**Band gaps for a set of crystals of space group P-4m2 that contain silicon**

The table lists band gaps for 9 crystals of space group P-4m2 that contain silicon, calculated with PBE in FLEUR MaX-R8.1. The mean atomic mass follows directly from each formula and is not an output of the calculations. Some of these crystals exist only on paper, and calculations of this kind do not show which of them can be made.

| crystal | mean atomic mass (u) | band gap (eV) |
|---|---|---|
| Hf2CoPt3Si4 | 111.3 | 0.00 |
| SiPbC2 | 64.8 | 0.95 |
| SiGe3 | 61.5 | 0.15 |
| V2Co2SiSn | 61.1 | 0.52 |
| VCo2MoSi2 | 53.5 | 0.00 |
| Si7Sn | 39.4 | 0.29 |
| Si2GeC | 35.2 | 0.00 |
| Si3C | 24.1 | 0.00 |
| SiC3 | 16.0 | 1.35 |

Here the band gap gives no clear indication of the mean atomic mass.